SevenNet-l3i5 calculations in SevenNet supply the formation energy, mean nearest-neighbour distance, Young's modulus and elastic constant C33 for the 16 crystals of space group P4/mmm of this table.

\begin{tabular}{lrrrr}
\hline
crystal & formation energy (eV/atom) & mean nearest-neighbour distance (Å) & Young's modulus (GPa) & C33 (GPa) \\
\hline
NaAu2N & 0.307 & 2.1726 & 51 & 58.53 \\
NaLaTa2O6 & -2.755 & 2.1757 & 159 & 381.75 \\
Sr2ZrSnO6 & -2.692 & 2.2348 & 217 & 291.56 \\
Ba2YNbO6 & -2.932 & 2.2482 & 181 & 244.77 \\
Ba3Hf2TaO9 & -3.209 & 2.2488 & 222 & 299.78 \\
Zr3HfN4 & -1.738 & 2.2618 & 313 & 463.55 \\
Hf2CN & -1.463 & 2.2852 & 383 & 534.17 \\
ScInN2 & -0.790 & 2.3023 & 245 & 275.62 \\
Mg2SnPF3 & -1.882 & 2.4198 & 82 & 132.36 \\
Ca6SiSnO2 & -1.550 & 2.5865 & 88 & 101.60 \\
Ta2Al8NiCu & -0.142 & 2.6027 & 125 & 222.24 \\
MoSiGe & -0.284 & 2.6468 & 202 & 452.59 \\
Zr4CuHg & -0.133 & 2.9987 & 59 & 105.35 \\
CsKSn2Cl6 & -1.447 & 3.0176 & 22 & 46.50 \\
LaScIn6 & -0.419 & 3.2178 & 37 & 68.05 \\
Y6SnPb & -0.354 & 3.4043 & 35 & 59.50 \\
\hline
\end{tabular}

Of the crystals listed, Hf2CN has the highest elastic constant C33, at 534.17 GPa, and CsKSn2Cl6 the lowest, at 46.50 GPa. Where the Young's modulus is higher, the elastic constant C33 is usually higher as well.

One exception is ScInN2. It has a higher Young's modulus than NaLaTa2O6, 245 GPa against 159 GPa, but a lower elastic constant C33, 275.62 GPa against 381.75 GPa. Averaged over the 3 crystals that contain hafnium, the elastic constant C33 is 432.50 GPa, against 187.72 GPa for the rest.

Calculations of this kind do not show whether all of these crystals can be made, and some exist only on paper.